This table holds calculated band gap, electron affinity and ionisation energy for 6 films with (0001) faces. The method is HSE06+D3(BJ), and the program is VASP. Structures were relaxed beforehand with PBEsol.

```
crystal,crystal structure,film,band gap (eV),electron affinity (eV),ionisation energy (eV)
SiO2(0001),P3_121,16.4 Å,5.6,4.004,9.59
In2O3(0001),P3_121,9.8 Å,1.8,6.182,7.96
Te(0001),P3_121,5.9 Å,0.9,4.730,5.61
SnO2(0001),P3_121,8.3 Å,3.4,5.184,8.59
Gd2O3(0001),P-3m1,17.5 Å,5.3,1.684,6.96
In2S3(0001),R-3c,11.7 Å,1.7,5.686,7.41
```

The ionisation energy is mostly higher where the band gap is larger. Against this tendency, the band gap of Gd2O3(0001) exceeds that of In2O3(0001) (5.3 eV against 1.8 eV), while its ionisation energy is lower: 6.96 eV against 7.96 eV. Ionisation energy ranges from 5.61 eV for Te(0001) to 9.59 eV for SiO2(0001).